I ran rev-vdW-DF2 calculations in VASP for 11 crystals of four elements, and the table gives their volume per atom, formation energy and density. I did not calculate the mean atomic mass. It comes directly from the chemical formula. Not all of these crystals are known to be makeable, and some exist only on paper. Calculations like these do not settle that.

```json
[
  {"crystal": "YGaGe2Te5 (R3m)", "mean atomic mass (u)": 105, "volume per atom (Å³)": 29.332, "formation energy (eV/atom)": -0.4603, "density (g/cm³)": 5.92},
  {"crystal": "Ga7InTe3Se5 (P3m1)", "mean atomic mass (u)": 86, "volume per atom (Å³)": 27.643, "formation energy (eV/atom)": -0.4270, "density (g/cm³)": 5.18},
  {"crystal": "CdSiGe2Te5 (P3m1)", "mean atomic mass (u)": 103, "volume per atom (Å³)": 27.064, "formation energy (eV/atom)": -0.0387, "density (g/cm³)": 6.30},
  {"crystal": "InFeTeSe (P3m1)", "mean atomic mass (u)": 94, "volume per atom (Å³)": 25.455, "formation energy (eV/atom)": -0.1115, "density (g/cm³)": 6.15},
  {"crystal": "WMo3Te5Se3 (Pm)", "mean atomic mass (u)": 112, "volume per atom (Å³)": 23.784, "formation energy (eV/atom)": -0.3583, "density (g/cm³)": 7.83},
  {"crystal": "TiW2SnS8 (P-6m2)", "mean atomic mass (u)": 66, "volume per atom (Å³)": 19.234, "formation energy (eV/atom)": -0.7972, "density (g/cm³)": 5.69},
  {"crystal": "TiPbCO (P3m1)", "mean atomic mass (u)": 71, "volume per atom (Å³)": 16.337, "formation energy (eV/atom)": -0.5781, "density (g/cm³)": 7.19},
  {"crystal": "CaZnSnO3 (P4mm)", "mean atomic mass (u)": 45, "volume per atom (Å³)": 15.605, "formation energy (eV/atom)": -1.8110, "density (g/cm³)": 4.83},
  {"crystal": "ScAuH2F2 (R3m)", "mean atomic mass (u)": 47, "volume per atom (Å³)": 13.592, "formation energy (eV/atom)": -1.5095, "density (g/cm³)": 5.74},
  {"crystal": "Co2SeSO (P-6m2)", "mean atomic mass (u)": 49, "volume per atom (Å³)": 13.174, "formation energy (eV/atom)": -0.4581, "density (g/cm³)": 6.17},
  {"crystal": "Mg2CuGeO4 (Cm)", "mean atomic mass (u)": 31, "volume per atom (Å³)": 10.402, "formation energy (eV/atom)": -1.8692, "density (g/cm³)": 4.96}
]
```

Crystals with a larger volume per atom mostly have a higher mean atomic mass as well. An exception to this is Ga7InTe3Se5. Its volume per atom (27.643 Å³) is larger than that of WMo3Te5Se3 (23.784 Å³), yet its mean atomic mass (86 u) is lower than the 112 u of WMo3Te5Se3.